For 11 crystals of space group R-3m, the table reports the density and volume per atom, computed at the PET-MAD-S 1.6 level in UPET.

```
crystal    density (g/cm³)  volume per atom (Å³)
ZnPb3S4              7.118                  23.8
AlPd3Pb2            11.128                  18.9
SrGaCu2              5.707                  20.7
Hf2Ti2CN3            9.711                  10.8
Sr2HN                3.989                  19.8
GaAg3                9.588                  17.0
Al2Cu3Rh3            8.710                  13.2
Al4Ni3               5.192                  13.0
Sc2Nb2CN3            6.045                  11.3
Sc5Al3N8             4.280                  10.1
Al4CuRu              4.610                  16.4
```

No systematic connection between the volume per atom and the density is apparent in these data. Mean atomic mass divided by volume per atom gives the density. For masses in u and volumes in Å³, a factor of 1.6605 converts this to g/cm³. Values of the density lie between 3.989 g/cm³, for Sr2HN, and 11.128 g/cm³, for AlPd3Pb2.